All values in the table come from PBEsol calculations in GPAW, and they cover the minimum optical phonon frequency and lattice parameter a of 7 crystals with the cubic perovskite structure.

| crystal | min. optical phonon at Γ (cm⁻¹) | a (Å) |
|---|---|---|
| CsGeBr3 | -37 | 5.4626 |
| KVF3 | 101 | 4.1171 |
| ZrGeO3 | -243 | 4.0793 |
| BaTiO3 | -177 | 3.9821 |
| MgSnO3 | -249 | 3.9809 |
| KNbH3 | 182 | 3.9214 |
| BaCuH3 | 57 | 3.8695 |

I can't see any clear relation between the minimum optical phonon frequency and the lattice parameter a in this table. Of all the crystals here, CsGeBr3 has the largest lattice parameter a (5.4626 Å) and BaCuH3 the smallest (3.8695 Å). In the phonon table, a negative frequency stands for an imaginary one. This means the structure is not stable in this form.